**Computed minimum direct gap, surface energy, electron affinity and ionisation energy of selected films that contain aluminium**

The table below lists the minimum direct gap, surface energy, electron affinity and ionisation energy of 8 films that contain aluminium. All values were calculated with LDA in CP2K 2026.2.

| crystal | crystal structure | film | minimum direct gap (eV) | surface energy (J/m²) | electron affinity (eV) | ionisation energy (eV) |
|---|---|---|---|---|---|---|
| AlAgSe2(110) | I-42d | 4.2 Å | 2.9 | 0.443 | 3.645 | 6.199 |
| AlGaPN(11-20) | R3m | 3.5 Å | 2.8 | 0.619 | 3.494 | 6.059 |
| AlP(10-10) | wurtzite | 6.7 Å | 2.2 | 0.961 | 4.112 | 5.891 |
| AlN(110) | zinc blende | 9.3 Å | 3.0 | 2.619 | 3.045 | 5.885 |
| AlGa2In2As5(010) | Cm | 4.1 Å | 1.7 | 0.618 | 3.738 | 5.303 |
| AlSb(110) | zinc blende | 11.0 Å | 1.2 | 0.735 | 4.492 | 5.006 |
| AlInCu2O4(010) | C2/m | 4.5 Å | 0.5 | 1.244 | 4.551 | 4.979 |
| Sc2AlN3(100) | C2/m | 13.8 Å | 0.5 | 3.316 | 3.934 | 4.338 |

Of all the crystals listed, AlAgSe2(110) has the highest ionisation energy, at 6.199 eV. The lowest value belongs to Sc2AlN3(100), at 4.338 eV. Crystals with a larger minimum direct gap mostly have a higher ionisation energy as well, though this is a tendency and not a strict rule. Compare AlN(110) with AlGaPN(11-20). Although AlN(110) has the larger minimum direct gap (3.0 eV versus 2.8 eV), its ionisation energy of 5.885 eV is lower than the 6.059 eV of AlGaPN(11-20).